**Comparison of crystals that contain indium by mean nearest-neighbour distance, density of states near the Fermi level and Fermi velocity**

Listed are 10 crystals that contain indium together with their mean nearest-neighbour distance, density of states near the Fermi level and Fermi velocity. The numbers come from calculations with PW91, run in Quantum ESPRESSO. The mean atomic mass column is derived from the formula and is not a computed property.

| crystal | structure | mean nearest-neighbour distance (Å) | mean atomic mass (u) | DOS within 0.2 eV of the Fermi level (states/eV per atom) | mean Fermi velocity (×10⁵ m/s) |
|---|---|---|---|---|---|
| TaInS2 | P-6m2 | 2.59 | 90 | 0.38 | 4.83 |
| Li2InRh | F-43m | 2.74 | 58 | 0.37 | 7.34 |
| InRu | CsCl type | 2.80 | 108 | 1.14 | 3.69 |
| InRh | CsCl type | 2.80 | 109 | 0.59 | 3.77 |
| InIr | CsCl type | 2.82 | 154 | 0.62 | 3.21 |
| InCu | CsCl type | 2.85 | 89 | 0.41 | 11.26 |
| InPt | CsCl type | 2.87 | 155 | 0.39 | 9.66 |
| TiIn | P4/mmm | 3.00 | 81 | 0.84 | 3.53 |
| InTe | rock salt | 3.14 | 121 | 0.50 | 9.32 |
| LaIn3 | Cu3Au type | 3.39 | 121 | 0.53 | 5.93 |

Looking down the table, you will see that a lower density of states near the Fermi level mostly comes with a higher Fermi velocity, although not in every case. InCu runs against this trend. Its Fermi velocity is higher than that of Li2InRh (11.26 ×10⁵ m/s against 7.34 ×10⁵ m/s), yet its density of states near the Fermi level is higher (0.41 states/eV per atom against 0.37 states/eV per atom). The Fermi velocity spans a range from 3.21 ×10⁵ m/s for InIr up to 11.26 ×10⁵ m/s for InCu, which mark the lowest and highest values in the set.